## Crystals of three elements: volume per atom, minimum direct gap and formation energy

For 10 crystals of three elements, the table gives the volume per atom, minimum direct gap and formation energy as obtained from LDA calculations carried out with SIESTA.

```
crystal                volume per atom (Å³)  minimum direct gap (eV)  formation energy (eV/atom)
NaNbO3 (R3c)                         11.574                     2.58                     −3.0025
Sc2Ge2O7 (C2/m)                      12.188                     4.35                     −2.8407
Li3PO4 (Pnma)                         9.473                     6.02                     −2.6831
NaBO2 (I-42d)                         8.208                     6.72                     −2.6232
YAuO2 (P6_3/mmc)                     15.783                     2.64                     −2.5242
Be3CdO4 (Pm)                          9.095                     1.87                     −2.3762
Na3LiO2 (R-3m)                       17.229                     1.14                     −1.3898
ScPtSb (half-Heusler)                20.642                     1.24                     −1.1740
GaInSe2 (P3m1)                       26.067                     0.32                     −0.5172
Ga2TeSe (P3m1)                       26.475                     0.24                     −0.4058
```

The largest volume per atom in the table belongs to Ga2TeSe (26.475 Å³), the smallest to NaBO2 (8.208 Å³). There is a general tendency in the table for the volume per atom to be smaller when the minimum direct gap is larger. The trend does not hold for Sc2Ge2O7 and Be3CdO4. With 4.35 eV, Sc2Ge2O7 has the larger minimum direct gap (against 1.87 eV for Be3CdO4), but its volume per atom is larger: 12.188 Å³ against 9.095 Å³. Taking the 7 crystals that contain oxygen as one group and the rest as another, the mean volume per atom comes to 11.936 Å³ and 24.395 Å³.